**A table of densities of states near the Fermi level for crystals that contain nitrogen**

Using Quantum ESPRESSO with PBE, the densities of states near the Fermi level of 12 crystals that contain nitrogen were calculated, and they are listed in the following table. The calculations used crystal structures that had been relaxed beforehand with PBEsol. The mean atomic mass was not calculated with the method above. It follows from the chemical formula. Whether all of these crystals can be made is not shown by the calculations, and some exist only on paper.

| crystal | DOS within 0.2 eV of the Fermi level (states/eV per atom) | mean atomic mass (u) |
|---|---|---|
| InB3As2N2 (R3m) | 0.085 | 40.6 |
| Ta2W3C2N3 (P3m1) | 0.177 | 97.9 |
| HfTa2NbN4 (P-6m2) | 0.191 | 86.2 |
| Hf4CN3 (Cmmm) | 0.241 | 96.0 |
| Zr3CN2 (Immm) | 0.285 | 52.3 |
| Ti2SnN2O (I4mm) | 0.338 | 43.1 |
| Zr2HfTiN4 (I-4m2) | 0.364 | 58.1 |
| TiN (rock salt) | 0.408 | 30.9 |
| WN (WC type) | 0.493 | 98.9 |
| Ti3Mo2N5 (R-3m) | 0.496 | 40.6 |
| Zr2NbRuN4 (Cmmm) | 0.721 | 54.1 |
| Zr2TiN (P6_3/mmc) | 0.889 | 61.1 |

The density of states near the Fermi level of Zr2TiN, 0.889 states/eV per atom, is the highest value in the table, and that of InB3As2N2, 0.085 states/eV per atom, is the lowest. The density of states near the Fermi level does not follow the mean atomic mass in any clear way for these crystals.